Computed formation energy, density of states near the Fermi level and mean nearest-neighbour distance of crystals of space group C2

For 8 crystals of space group C2, the table reports the formation energy, density of states near the Fermi level and mean nearest-neighbour distance. These are calculated values: CP2K 2026.2 was used with PBE throughout.

```
crystal,formation energy (eV/atom),DOS within 0.2 eV of the Fermi level (states/eV per atom),mean nearest-neighbour distance (Å)
Zr3Hf3O2,-1.3874,0.66,2.26
Ti3Ge3S2O2,-0.9709,0.64,2.17
TiMoSi2Ge2,-0.2970,0.45,2.57
ZrWSi2Ge2,-0.2125,0.29,2.60
GaInAu4,-0.1342,0.30,2.69
In3Ag7,-0.0305,0.26,2.95
Cu3Au7,0.0097,0.32,2.73
In3Cu7,0.0761,0.27,2.66
```

- The density of states near the Fermi level ranges from 0.26 states/eV per atom for In3Ag7 to 0.66 states/eV per atom for Zr3Hf3O2.
- There is a tendency, with some exceptions, for the formation energy to be lower in crystals where the density of states near the Fermi level is higher.
- Not every pair follows the trend. Cu3Au7, whose density of states near the Fermi level is higher than that of ZrWSi2Ge2 (0.32 states/eV per atom versus 0.29 states/eV per atom), has a formation energy of 0.0097 eV/atom, which is higher than the -0.2125 eV/atom found for ZrWSi2Ge2.